The table lists 10 crystals of space group P3m1 with their effective electron mass and minimum direct gap. We calculated these values with r2SCAN, using the unnamed plane-wave code. We used structures relaxed previously with rVV10. Unlike the other columns, the mean atomic mass comes from the formula.

```
crystal      mean atomic mass (u)  electron mass (mₑ)  minimum direct gap (eV)
GeBiSb3Te7                    128                0.14                     0.39
Ge2BiSbTe5                    124                0.12                     0.55
ScGe2SbTe5                    106                0.33                     0.40
W2SeS3                         90                0.45                     1.36
ScGeSnSbSe5                    84                0.61                     0.81
GeBiSb3S7                      73                0.23                     0.63
Ga4TeSeS2                      69                0.15                     0.69
In3GeSbS7                      64                0.48                     1.01
Mo2SeS3                        61                0.66                     1.22
Sc3GeSbS7                      46                1.45                     1.33
```

We observe an inverse trend between the mean atomic mass and the effective electron mass. Exceptions may occur. The trend does not hold for W2SeS3 and Ga4TeSeS2. W2SeS3 has a mean atomic mass of 90 u, which is higher than the 69 u of Ga4TeSeS2. Its effective electron mass of 0.45 mₑ is still larger than the 0.15 mₑ of Ga4TeSeS2. Averaged over the 3 crystals that contain scandium, the effective electron mass is 0.80 mₑ. The other crystals give a mean of 0.32 mₑ.